# Overview of band gap and mean nearest-neighbour distance in crystals that contain oxygen

This table collects 8 crystals that contain oxygen. Their band gap and mean nearest-neighbour distance were calculated with VASP 6.6.1 at the PBEsol level.

| crystal | band gap (eV) | mean nearest-neighbour distance (Å) |
|---|---|---|
| MgScZnAl3O8 (R3m) | 3.947 | 1.9400 |
| La2ScGaO6 (P4/mmm) | 2.811 | 2.1068 |
| ZrSnO4 (I4_1md) | 2.233 | 2.0757 |
| Zn2SnO4 (Pbam) | 1.260 | 1.9549 |
| LiBiO3 (R3c) | 0.809 | 2.0275 |
| CrAuO2 (R-3m) | 0.475 | 2.0033 |
| La2BiO2 (I4/mmm) | 0.000 | 2.6129 |
| Zr2WSiO8 (R3m) | 0.000 | 1.7794 |

We see no clear connection between mean nearest-neighbour distance and band gap across these crystals. Although MgScZnAl3O8 and Zn2SnO4 match closely in mean nearest-neighbour distance, at 1.9400 Å and 1.9549 Å, they differ clearly in band gap, at 3.947 eV and 1.260 eV. As is usual for PBEsol, the calculated band gaps are likely somewhat smaller than measured ones.